**Calculated values: band gap and formation energy of crystals that contain strontium**

The table below lists band gap and formation energy for 12 crystals that contain strontium, calculated with r2SCAN in VASP.

| crystal | band gap (eV) | formation energy (eV/atom) |
|---|---|---|
| SrHfO3 (R-3c) | 4.70 | -3.747 |
| BaSrScTaO6 (F-43m) | 3.63 | -3.506 |
| SrCaTiSnO6 (Pmmm) | 3.31 | -2.933 |
| SrCa2N2 (P-3m1) | 2.09 | -0.849 |
| Sr3SiS (P3m1) | 0.80 | -0.903 |
| Sr2RuBiO6 (Fm-3m) | 0.36 | -1.993 |
| SrV2O6 (Fm-3m) | 0.19 | -2.669 |
| Ba2SrCa15 (C2/m) | 0.00 | 0.020 |
| SrLi2Si2 (I4/mmm) | 0.00 | -0.363 |
| Sr3Al2Si2 (Immm) | 0.00 | -0.485 |
| SrPd2Sb2 (I4/mmm) | 0.00 | -0.823 |
| SrNi2O6 (P-31m) | 0.00 | -1.189 |

Crystals with a larger band gap tend to have a lower formation energy, though not without exceptions. The tendency breaks for SrCa2N2 and SrV2O6. Although the band gap of SrCa2N2 (2.09 eV) is larger than that of SrV2O6 (0.19 eV), the formation energy of SrCa2N2 (-0.849 eV/atom) is higher than that of SrV2O6 (-2.669 eV/atom).